## Mean nearest-neighbour distance and band gap for a set of sheets that contain tellurium

For 13 sheets that contain tellurium, the mean nearest-neighbour distance and band gap were calculated with LDA, using Quantum ESPRESSO. The values are collected below.

| crystal | form | mean nearest-neighbour distance (Å) | band gap (eV) |
|---|---|---|---|
| PbTe | single layer | 2.98 | 1.071 |
| Sb2TeSe2 | single layer | 2.87 | 0.692 |
| Ti2Te3S | single layer | 2.58 | 0.000 |
| Pb2TeSe | single layer | 2.92 | 0.654 |
| GeTe | single layer | 2.69 | 0.656 |
| ZrTe2 | 5 layers | 2.86 | 0.000 |
| ReTe2 | single layer | 2.67 | 0.000 |
| TiTe2 | single layer | 2.72 | 0.000 |
| SnTe | single layer | 2.88 | 0.491 |
| NbTeSe | single layer | 2.63 | 0.000 |
| Sb2Te2Se | 2 layers | 2.93 | 0.308 |
| Bi2Te3 | single layer | 3.06 | 0.942 |
| MoTeS | 3 layers | 2.50 | 0.000 |

In most cases a crystal whose band gap is larger than another's also has a mean nearest-neighbour distance that is larger. This does not hold for Sb2TeSe2 against Sb2Te2Se. With 0.692 eV its band gap is larger than the 0.308 eV of Sb2Te2Se, but its mean nearest-neighbour distance is smaller: 2.87 Å compared with 2.93 Å.